**Calculated elastic constant C11 and volume per atom for crystals of space group P6_3/mmc**

Listed below are 10 crystals of space group P6_3/mmc together with their elastic constant C11 and volume per atom, as obtained from calculations with MACE-MPA-0 in MACE.

```
crystal   C11 (GPa)  volume per atom (Å³)
Hf4Al3C6     474.94                  12.1
Zr4AlN3      298.41                  14.4
In2Cd2O5     157.49                  15.3
Ti2Zn        197.92                  16.2
YAlRu3Si     204.56                  16.5
ThHfPd6      264.87                  17.5
Li9Sn4        54.45                  19.0
Si           158.60                  20.5
LiSiPb        40.95                  21.7
RbAuTe2       31.65                  33.5
```

Among the entries, RbAuTe2 has the largest volume per atom, at 33.5 Å³, and Hf4Al3C6 has the smallest volume per atom, at 12.1 Å³. As a rule, though not without exceptions, a larger volume per atom is accompanied by a lower elastic constant C11. A counterexample is provided by ThHfPd6 and In2Cd2O5. The former has the larger volume per atom, 17.5 Å³ as opposed to 15.3 Å³, but the higher elastic constant C11, 264.87 GPa as opposed to 157.49 GPa.